## Crystals that contain indium with their calculated effective electron mass and minimum direct gap

This table gives calculated effective electron mass and minimum direct gap for 9 crystals that contain indium. The method is r2SCAN+rVV10, and the calculations were done in VASP. Before these calculations, the structures had been relaxed with rev-vdW-DF2. The mean atomic mass is not a calculated result. It follows from the chemical formula.

```
crystal           mean atomic mass (u)  electron mass (mₑ)  minimum direct gap (eV)
In2Ge2O5 (P-3m1)                 50.54                0.21                    0.627
In2IBr (Amm2)                   109.11                0.24                    1.431
AlInBN3 (Cmcm)                   32.44                0.32                    1.560
InPb2PO6 (Pmm2)                  65.62                0.32                    1.722
KInBrCl (Amm2)                   67.32                0.36                    2.337
TaInPb2O6 (Pmm2)                 80.62                0.39                    3.126
NbInPb2O6 (Pmm2)                 71.81                0.45                    2.870
MgIn2H8 (P-3m1)                  23.82                0.58                    4.021
InB7N8 (Cmm2)                    18.91                0.73                    3.067
```

InB7N8 has the largest effective electron mass in the table, 0.73 mₑ. The smallest effective electron mass belongs to In2Ge2O5, at 0.21 mₑ. In most pairs of crystals, the one with the larger effective electron mass also has the larger minimum direct gap. Compare NbInPb2O6 with TaInPb2O6. With 0.45 mₑ against 0.39 mₑ, NbInPb2O6 has the larger effective electron mass. Its minimum direct gap, however, is smaller, at 2.870 eV against 3.126 eV.